This table gives calculated values of the volume per atom and density for 16 crystals that contain titanium. All calculations were carried out with PET-OMAD-S in UPET.

| crystal | volume per atom (Å³) | density (g/cm³) |
|---|---|---|
| TiNbCl6 (Fm-3m) | 27.057 | 2.7 |
| YZr2Ti (P3m1) | 22.652 | 5.9 |
| Ti2CuSb3 (P-4m2) | 19.155 | 7.6 |
| Ti3Bi (P6_3/mmc) | 18.023 | 8.1 |
| Ti5Ta (P-62m) | 16.893 | 6.9 |
| LaTiSeO2 (P4/mmm) | 16.222 | 6.1 |
| Ti3PtGe4 (Pm) | 15.802 | 8.3 |
| TiSi (I-4m2) | 15.488 | 4.1 |
| TiTaSi4 (C2/m) | 14.248 | 6.6 |
| Ti4AlCdC2 (P-6m2) | 14.072 | 5.2 |
| TiZnRh2 (P4/mmm) | 13.616 | 9.7 |
| TiAlCu2 (Heusler) | 13.211 | 6.3 |
| TiMoC2 (P3m1) | 11.662 | 6.0 |
| TiAlBi2O6 (P4/mmm) | 11.383 | 8.6 |
| ZrHfTi2O8 (P422) | 10.318 | 6.6 |
| Ti2NbVN4 (Pmmm) | 9.406 | 6.5 |

Knowing the volume per atom of a crystal in this table tells us little about its density. The density of a crystal is its mean atomic mass divided by its volume per atom. With the mass in u and the volume in Å³, multiplying by 1.6605 gives the density in g/cm³. Of the crystals in the table, TiZnRh2 has the highest density (9.7 g/cm³) and TiNbCl6 the lowest density (2.7 g/cm³).